### Data set: change in volume per atom, density of states near the Fermi level and distance to the site's neighbours of point defects in crystals that contain zirconium

This data set contains 9 point defects in crystals that contain zirconium. For each, CP2K 2026.2 with LDA provides the calculated change in volume per atom, density of states near the Fermi level and distance to the site's neighbours.

```
crystal    crystal structure                                             defect  change in volume (%)  DOS within 0.4 eV of the Fermi level (states/eV per atom)  mean distance to neighbours (Å)
ZrTiSe4                 P2/m  12.5% Bi, −1.5% biaxial strain in the (100) plane                   3.4                                                        0.4                             2.93
ZrNi2            cubic Laves                                             25% Sc                  -0.8                                                        0.9                             2.84
Zr4Ti4N5               P-4m2                                              10% C                   0.6                                                        0.6                             2.18
Zr2V3Fe                 R-3m                                           12.5% Sc                  -0.3                                                        1.0                             2.97
Zr3Cu4Si2              P-62m                                             25% As                   0.5                                                        0.4                             2.47
Zr2Ni                 I4/mcm  12.5% Cu, +1.2% biaxial strain in the (001) plane                   0.2                                                        1.1                             2.70
ZrN                rock salt                                              25% C                   1.9                                                        0.3                             2.28
Zr2Al4C5                R-3m                                             25% Cd                   6.2                                                        0.3                             2.31
ZrTiSi2               Pmn2_1                                           6.25% Ge                   0.4                                                        0.4                             2.64
```

A higher density of states near the Fermi level generally goes with a smaller change in volume per atom in this table. Zr4Ti4N5 with 10% C breaks the pattern relative to ZrTiSi2 with 6.25% Ge. Its density of states near the Fermi level is higher (0.6 states/eV per atom against 0.4 states/eV per atom), while its change in volume per atom is larger (0.6 % against 0.4 %). Zr2Ni with 12.5% Cu also breaks the tendency: its density of states near the Fermi level of 1.1 states/eV per atom is higher than the 0.9 states/eV per atom of ZrNi2 with 25% Sc, yet its change in volume per atom of 0.2 % is larger than the -0.8 % of ZrNi2 with 25% Sc.